None of the numbers in this table were measured. They are the ionisation energy and band gap of 10 films that contain fluorine, computed with PBE in CP2K. The atomic positions and cell shapes come from an earlier relaxation with PBEsol, a different method from the one used for the values themselves.

| crystal | crystal structure | film | ionisation energy (eV) | band gap (eV) |
|---|---|---|---|---|
| SnF2(001) | P4_12_12 | 6.2 Å | 5.872 | 2.93 |
| CsRbTiF6(11-20) | P3m1 | 9.1 Å | 7.857 | 4.43 |
| BaSrI2F2(010) | P2_1/m | 4.6 Å | 6.307 | 4.46 |
| LuF3(10-10) | P-3m1 | 6.7 Å | 8.859 | 6.84 |
| RbLiF2(001) | C2/c | 7.7 Å | 6.007 | 5.17 |
| LiF(110) | rock salt | 21.3 Å | 7.322 | 6.35 |
| TiInF4(110) | P-43m | 7.2 Å | 3.228 | 0.35 |
| CaF2(001) | Pnma | 7.0 Å | 8.049 | 6.88 |
| Si3GeF(010) | – | 13 Å, H-capped, F at the surface | 7.042 | 0.64 |
| CaHfO2F2(11-20) | R3m | 7.4 Å | 5.612 | 4.25 |

As a rule of thumb, the ionisation energy follows the band gap here. A crystal whose band gap is larger mostly has an ionisation energy that is higher. The tendency does not hold everywhere. Compared with CsRbTiF6(11-20), RbLiF2(001) has a larger band gap (5.17 eV against 4.43 eV) but a lower ionisation energy (6.007 eV against 7.857 eV). No crystal here exceeds CaF2(001) in band gap, which reaches 6.88 eV, and none falls below TiInF4(110), at 0.35 eV.